Below are the minimum direct gaps of 8 crystals that contain aluminium. The values come from G0W0@PBE calculations done in VASP, not from measurement. The relaxation of the structures was carried out with PBEsol, before the calculations reported here. The column with the mean atomic mass needs no calculation, since the formula fixes it.

```
crystal     structure  mean atomic mass (u)  minimum direct gap (eV)
Al2O3             R3m                  20.4                      6.6
LaYAl2O6        P-3m1                  37.8                      5.5
Al5GaN6          P31m                  24.1                      5.3
Al2S3              Cc                  30.0                      4.4
ScAl3Ga2N6         Cm                  29.1                      4.4
AlInO3            R3c                  38.0                      4.2
Al2GaP3            Cc                  36.1                      2.6
Al2GaInP4        Pmm2                  45.3                      2.2
```

In most cases, the crystal with the larger minimum direct gap has the lower mean atomic mass. An example that does not fit is LaYAl2O6, whose minimum direct gap (5.5 eV) is larger than that of ScAl3Ga2N6 (4.4 eV), although its mean atomic mass (37.8 u) is higher than that of ScAl3Ga2N6 (29.1 u).